The table below lists the mean nearest-neighbour distance and minimum optical phonon frequency of 15 crystals that contain niobium, calculated with HSE06 in the unnamed code.

| crystal | mean nearest-neighbour distance (Å) | min. optical phonon at Γ (cm⁻¹) |
|---|---|---|
| LiNbO2 (P6_3/mmc) | 2.1140 | 68.5 |
| Nb2Mo3 (I4/mmm) | 2.7311 | 107.8 |
| TaNbGe (I4/mmm) | 2.6601 | 95.5 |
| NbV3 (P4/mmm) | 2.6482 | -34.3 |
| NbSi2 (Cmcm) | 2.5138 | 106.9 |
| NbWMo2 (F-43m) | 2.7498 | 193.4 |
| TaNbGa2O8 (P2) | 1.9198 | 128.0 |
| Nb2O5 (C2/m) | 1.8415 | 130.4 |
| KSrNb2O6 (P4/mmm) | 2.1625 | 104.0 |
| NbNi2Rh (P4/mmm) | 2.5946 | 131.4 |
| HfNbMo2N4 (P4/mmm) | 2.1635 | -262.4 |
| NbV3C4 (Pm-3m) | 2.1080 | 232.4 |
| Nb4Al3 (P6/mmm) | 2.6167 | 112.0 |
| Nb2Fe3Mo (R-3m) | 2.4859 | 73.2 |
| HfTi2NbN4 (P4/mmm) | 2.1315 | 115.9 |

- The mean nearest-neighbour distance ranges from 1.8415 Å for Nb2O5 to 2.7498 Å for NbWMo2.
- I don't see a clear connection between the mean nearest-neighbour distance and the minimum optical phonon frequency in these results.
- HfNbMo2N4 and HfTi2NbN4 are a useful pair here: almost the same mean nearest-neighbour distance (2.1635 Å versus 2.1315 Å), but a clearly different minimum optical phonon frequency (-262.4 cm⁻¹ versus 115.9 cm⁻¹).

To read the phonon table: negative frequencies are imaginary frequencies. When one appears, the structure cannot be stable in this form.